## Outward shift of the neighbours, defect formation energy and gap between filled and empty levels of point defects in crystals that contain nitrogen

For 10 point defects in crystals that contain nitrogen, the outward shift of the neighbours, defect formation energy and gap between filled and empty levels were computed at the PBE level in VASP and are listed here.

```
crystal     crystal structure                                             defect  mean outward shift of neighbours (Å)  defect formation energy (eV)  gap between filled and empty levels (eV)
Si5GeN8                   I-4  Si-on-N antisite (next to 3 Si), cell of 28 atoms                                  0.35                         6.954                                     0.000
Al5GaN6                    Cm          N vacancy (site 6 of 6), cell of 35 atoms                                 -0.03                         5.178                                     0.141
Si3GeSn2N8                 Pm          N vacancy (site 8 of 8), cell of 27 atoms                                 -0.01                         4.644                                     0.000
ScInN2                   R-3m         N vacancy (next to 6 Sc), cell of 31 atoms                                  0.07                         3.923                                     0.000
Al2Ga3InN6               P3m1          N vacancy (site 4 of 6), cell of 35 atoms                                 -0.03                         3.768                                     0.000
Ge3Sn3N8                   Pm          N vacancy (site 5 of 8), cell of 27 atoms                                 -0.03                         1.899                                     0.000
AlGaIn2N4               I-42m                Ga-on-Al antisite, cell of 32 atoms                                  0.06                         1.834                                     0.560
Ge2SnN4                    Pm  Ge-on-Sn antisite (site 2 of 2), cell of 28 atoms                                 -0.16                        -1.310                                     0.926
Si2GeN4                    Cc                Si-on-Ge antisite, cell of 28 atoms                                 -0.09                        -2.454                                     3.244
InAlN2                    R3m                Al-on-In antisite, cell of 28 atoms                                 -0.21                        -3.286                                     0.990
```

Crystals with a higher defect formation energy mostly had a smaller gap between filled and empty levels, though not in every case. An exception to this was found in the N vacancy in Al5GaN6 compared with the N vacancy in Al2Ga3InN6: 5.178 eV against 3.768 eV for the defect formation energy, which is higher for the N vacancy in Al5GaN6, but 0.141 eV against 0.000 eV for the gap between filled and empty levels, which is larger for the N vacancy in Al5GaN6.